We calculated the density of states near the Fermi level, change in volume per atom and distance to the site's neighbours of 10 point defects in crystals that contain cobalt with PBE, using VASP, and list them in the following table.

\begin{tabular}{lrrrrr}
\hline
crystal & crystal structure & defect & DOS within 0.4 eV of the Fermi level (states/eV per atom) & change in volume (\%) & mean distance to neighbours (Å) \\
\hline
CoSi2 & I4/mmm & Sn-doped, −1.2\% biaxial strain in the (001) plane, cell of 24 atoms & 0.37 & 2.8 & 2.437 \\
CoNi3Si8 & Pm-3m & Sb-doped, cell of 24 atoms & 0.27 & 4.5 & 2.465 \\
AlCo & CsCl type & 25\% Zn & 0.48 & 0.5 & 2.474 \\
TiCoSi & P-62m & 11.1\% Ge & 0.76 & 0.6 & 2.535 \\
FeCo & CsCl type & 6.25\% Pd & 0.74 & 1.5 & 2.550 \\
Co2Si & Pnma & In-doped, cell of 24 atoms & 1.04 & 4.0 & 2.552 \\
Ti2Co3Rh3 & P-4m2 & 16.7\% Ni & 1.14 & 0.2 & 2.608 \\
CoNiTe2 & P-3m1 & 16.7\% Sb & 0.77 & -0.8 & 2.638 \\
TaCo2 & cubic Laves & 25\% Mo & 1.55 & -1.2 & 2.795 \\
Zr4Co7Ge6 & Im-3m & 12.5\% Hf & 0.54 & -0.2 & 2.802 \\
\hline
\end{tabular}

The density of states near the Fermi level is usually higher where the distance to the site's neighbours is larger. Compared with In-doped Co2Si, Zr4Co7Ge6 with 12.5% Hf has a larger distance to the site's neighbours (2.802 Å versus 2.552 Å) and yet a lower density of states near the Fermi level (0.54 states/eV per atom versus 1.04 states/eV per atom). For TaCo2 with 25% Mo and Zr4Co7Ge6 with 12.5% Hf, the distance to the site's neighbours is almost the same, 2.795 Å and 2.802 Å, whereas the density of states near the Fermi level is clearly different, 1.55 states/eV per atom and 0.54 states/eV per atom.